All 10 crystals that contain boron in the table were run through VASP with PBE to obtain their density of states near the Fermi level and density.

| crystal | structure | DOS within 0.2 eV of the Fermi level (states/eV per atom) | density (g/cm³) |
|---|---|---|---|
| LuRh3B | Pm-3m | 0.7 | 11.290 |
| ScRh3B | Pm-3m | 0.7 | 8.660 |
| ReMoB2 | I4_1md | 0.6 | 12.264 |
| GaCuBSe4 | I-4 | 0.4 | 5.190 |
| LuRh3B2 | P6/mmm | 0.4 | 10.685 |
| Nb3B4 | Immm | 0.3 | 7.276 |
| ZrHf2BC2 | P3m1 | 0.2 | 10.127 |
| AuB3O6 | C2 | 0.2 | 4.343 |
| InBP2 | R3m | 0.1 | 4.207 |
| AlInBAs3 | P3m1 | 0.1 | 4.703 |

Set side by side, density and density of states near the Fermi level mostly move in the same direction, a higher density going with a higher density of states near the Fermi level. Not every pair follows the tendency. The density of ZrHf2BC2 is higher than that of GaCuBSe4 (10.127 g/cm³ versus 5.190 g/cm³), while its density of states near the Fermi level of 0.2 states/eV per atom is lower than the 0.4 states/eV per atom of GaCuBSe4. Mean density of states near the Fermi level: 0.6 states/eV per atom for the 3 crystals that contain rhodium, 0.3 states/eV per atom for all others. Usually PBE slightly overestimates volumes compared with measurement, so the densities come out slightly low.